We ran PBEsol calculations in CP2K on 7 films that contain carbon, and the table shows the resulting electron affinity, minimum direct gap and ionisation energy. Structure relaxation was done separately with r2SCAN before the calculations shown here.

| crystal | crystal structure | film | electron affinity (eV) | minimum direct gap (eV) | ionisation energy (eV) |
|---|---|---|---|---|---|
| KSeCN(010) | Pbcm | 16.7 Å | 1.9 | 3.62 | 5.49 |
| HfSiC2(11-20) | R3m | 8.3 Å | 3.1 | 0.85 | 3.80 |
| HfSi2C3(110) | Cmc2_1 | 5.0 Å | 2.7 | 1.08 | 3.65 |
| LiHC2O2(010) | P-1 | 9.4 Å | 3.3 | 3.02 | 6.27 |
| Li2CN2(100) | I4/mmm | 3.7 Å | 1.3 | 3.76 | 5.06 |
| Ba2Li2CS(11-20) | P-6m2 | 8.3 Å | 2.1 | 0.19 | 2.26 |
| LiBC(11-20) | P6_3/mmc | 5.5 Å | 3.5 | 0.77 | 4.30 |

Of all the crystals in the table, LiHC2O2(010) has the highest ionisation energy at 6.27 eV, while Ba2Li2CS(11-20) has the lowest at 2.26 eV. Crystals with a larger minimum direct gap mostly have a higher ionisation energy as well, although the trend is not strict. HfSi2C3(110) and LiBC(11-20) break the pattern: HfSi2C3(110) has the larger minimum direct gap of the two (1.08 eV versus 0.77 eV), and still its ionisation energy (3.65 eV) is lower than that of LiBC(11-20) (4.30 eV). The same happens with Li2CN2(100) and LiHC2O2(010): although the minimum direct gap of Li2CN2(100) is larger (3.76 eV compared with 3.02 eV), the ionisation energy of Li2CN2(100) is lower, at 5.06 eV against 6.27 eV for LiHC2O2(010).